### Films that contain niobium and their calculated density of states near the Fermi level and work function

Below are the density of states near the Fermi level and work function of 11 films that contain niobium. They were calculated with PBEsol. The program was GPAW. The crystal structures had been relaxed beforehand with a different method, r2SCAN.

```
crystal          crystal structure    film  DOS within 0.2 eV of the Fermi level (states/eV per atom)  work function (eV)
Ti2NbWO8(001)                 Immm   3.4 Å                                                       0.66                 4.9
TaNbAsP(010)                  Imm2   5.1 Å                                                       0.90                 4.5
Nb3S4(0001)                 P6_3/m   8.4 Å                                                       0.65                 4.5
TiNbGe4(110)                  F222   6.5 Å                                                       0.52                 4.4
NbWSi2C4(11-20)               P3m1   6.3 Å                                                       0.20                 4.3
NbS(10-10)               NiAs type  16.9 Å                                                       0.66                 4.3
TaNbC2(11-20)                P-6m2   7.4 Å                                                       0.54                 4.2
Ta3NbC4(010)                  C2/m   7.9 Å                                                       0.48                 4.1
HfTaNbC3(100)                 Imm2   9.5 Å                                                       0.33                 3.9
NbN(10-10)               NiAs type   7.7 Å                                                       0.50                 3.6
HfNbC2(110)                 P4/mmm   4.5 Å                                                       0.33                 3.4
```

Crystals with a larger work function mostly have a higher density of states near the Fermi level as well. Compare NbWSi2C4(11-20) with NbN(10-10). The work function is larger for NbWSi2C4(11-20) (4.3 eV against 3.6 eV). The density of states near the Fermi level is lower for NbWSi2C4(11-20) (0.20 states/eV per atom against 0.50 states/eV per atom). This runs against the tendency.